Band gap, ionisation energy and electron affinity for a set of films that contain sulfur

Using the unnamed code with r2SCAN, I obtained band gap, ionisation energy and electron affinity for 18 films that contain sulfur. These are listed in the table. The crystal structures were relaxed beforehand with PBEsol.

```
crystal,crystal structure,film,band gap (eV),ionisation energy (eV),electron affinity (eV)
Zn5TeSe2S2(010),Imm2,4.0 Å,2.34,5.4,3.1
Zn2CdHgS4(11-20),P3m1,7.9 Å,2.18,6.2,4.0
TiCdCu2S4(100),I-42m,13.6 Å,0.70,6.4,5.7
ZrS2(001),P2_1/c,12.4 Å,1.31,5.6,4.3
ZnHgSeS(11-20),R3m,12.2 Å,1.31,5.9,4.6
Zn2Cd2TeS3(11-20),P3m1,10.1 Å,1.63,5.4,3.7
AlAgS2(11-20),P3m1,8.7 Å,1.88,6.0,4.1
GeSn4Te2S3(010),R3m,6.2 Å,0.50,4.6,4.1
Zn2SeS(010),Cm,9.7 Å,2.66,6.1,3.4
ZnGa2S4(101),I-42m,4.6 Å,2.48,6.6,4.1
ReMoTe2S2(110),Imm2,10.1 Å,0.18,4.8,4.6
Zn4Se3S(11-20),R3m,5.9 Å,2.45,6.0,3.5
Sn3Te2S(10-10),P-3m1,15.0 Å,0.16,4.3,4.1
Cd4As2S(11-20),P3m1,4.4 Å,2.11,5.4,3.3
Zn4CdS5(11-20),R3m,3.8 Å,3.03,6.3,3.3
Pb4TeSe2S(110),P4mm,15.4 Å,0.61,4.4,3.8
Zn5Te2S3(100),C2,4.5 Å,2.50,6.2,3.7
MgZn2CdS4(11-20),P3m1,9.8 Å,2.84,6.3,3.4
```

On the whole, a higher ionisation energy goes with a larger band gap in this table. TiCdCu2S4(100) and Zn5TeSe2S2(010) are an exception. TiCdCu2S4(100) has the higher ionisation energy (6.4 eV against 5.4 eV). Yet its band gap is smaller, at 0.70 eV against 2.34 eV. The mean band gap is 2.34 eV for the 10 crystals that contain zinc and 0.93 eV for those that do not.